### Calculated Young's modulus and mean nearest-neighbour distance for crystals of space group R-3m that contain rhodium

UPET 0.3.1 calculations at the PET-OMAD-S level gave the Young's modulus and mean nearest-neighbour distance of the 7 crystals of space group R-3m that contain rhodium listed here.

| crystal | Young's modulus (GPa) | mean nearest-neighbour distance (Å) |
|---|---|---|
| Rh | 393 | 2.6635 |
| Zr2AlRh4Pb | 78 | 2.6355 |
| Zr2AlRh4Bi | 93 | 2.6287 |
| Al2Cu5Rh | 92 | 2.4551 |
| Rh2W2C | 328 | 2.3350 |
| NaRhO2 | 171 | 2.1390 |
| LiRhO2 | 128 | 2.0789 |

The Young's modulus is highest for Rh (393 GPa) and lowest for Zr2AlRh4Pb (78 GPa). Knowing the mean nearest-neighbour distance of a crystal in this table says little about its Young's modulus. The 3 crystals that contain aluminium have a mean Young's modulus of 88 GPa, the others one of 255 GPa.